Distance to the site's neighbours, substitution energy and change in volume per atom of point defects in crystals that contain bromine

The table lists distance to the site's neighbours, substitution energy and change in volume per atom for 6 point defects in crystals that contain bromine. All values were calculated with SevenNet-0+D3(BJ) in SevenNet 0.13.0.

| crystal | crystal structure | defect | mean distance to neighbours (Å) | substitution energy (eV) | change in volume (%) |
|---|---|---|---|---|---|
| BaBr2 | Pnma | I-doped, cell of 24 atoms | 3.54 | 0.5 | 1.11 |
| RbBr | rock salt | O-doped, cell of 32 atoms | 2.99 | 2.7 | -1.17 |
| BiSBr | Pnma | Pb-doped, cell of 24 atoms | 2.96 | 0.0 | 0.58 |
| Ta2PdBr3N3 | Cm | Te-doped, cell of 27 atoms | 2.81 | 1.2 | 0.13 |
| AuBr | P4_2/ncm | Se-doped, +1.2% biaxial strain in the (001) plane, cell of 32 atoms | 2.43 | 0.7 | -0.33 |
| Bi2BrClO2 | Imma | Cd-doped, cell of 24 atoms | 2.38 | 1.4 | 0.27 |

The substitution energy and the change in volume per atom mostly move in opposite directions. Where the substitution energy is higher, the change in volume per atom is usually smaller. The tendency does not hold for every pair. For Cd-doped Bi2BrClO2, the substitution energy is higher than for Se-doped AuBr (1.4 eV and 0.7 eV), but the change in volume per atom is larger (0.27 % and -0.33 %).

Each defect is neutral. Its energy is computed for exchange of atoms with the pure elements.